## Table of longitudinal speed of sound, formation energy, density and shear modulus: crystals that contain hafnium

We calculated the longitudinal speed of sound, formation energy, density and shear modulus of 11 crystals that contain hafnium with PET-MAD-S 1.6, using UPET. The results are collected in the table.

```
crystal     structure  longitudinal speed of sound (km/s)  formation energy (eV/atom)  density (g/cm³)  shear modulus (GPa)
Hf2Pt2SeS7         Cm                               3.385                      -1.033            6.647                 24.5
SrHfBr2         P-3m1                               3.228                      -0.806            7.135                 28.8
Hf3Ru2         P6_3/m                               3.829                      -0.256           12.580                 31.2
HfSnC2          P-4m2                               5.098                       0.186            8.327                 54.5
Hf2TaSi3C6       P3m1                               6.358                      -0.202            7.513                 88.6
HfTi5Si4         P4/m                               6.695                      -0.808            5.620                 94.1
Hf2GaC           R-3m                               4.844                      -0.854           11.237                 95.2
HfTaSi           Pnma                               4.808                      -0.742           12.312                100.8
ZrHfTiN3         P3m1                               6.770                      -1.943            8.934                140.6
ZrHfRu2N4        P2/m                               6.854                      -0.910           10.367                153.0
HfNbN2           Ama2                               6.515                      -1.647           11.220                184.1
```

There is a tendency for the shear modulus to be higher when the longitudinal speed of sound is higher. The tendency does not hold for Hf2TaSi3C6 and HfTaSi. With 6.358 km/s against 4.808 km/s, Hf2TaSi3C6 has the higher longitudinal speed of sound, but with 88.6 GPa against 100.8 GPa, its shear modulus is lower. Of the crystals in the table, HfNbN2 has the highest shear modulus (184.1 GPa) and Hf2Pt2SeS7 the lowest (24.5 GPa). The mean shear modulus is 159.2 GPa for the 3 crystals that contain nitrogen and 64.7 GPa for all others.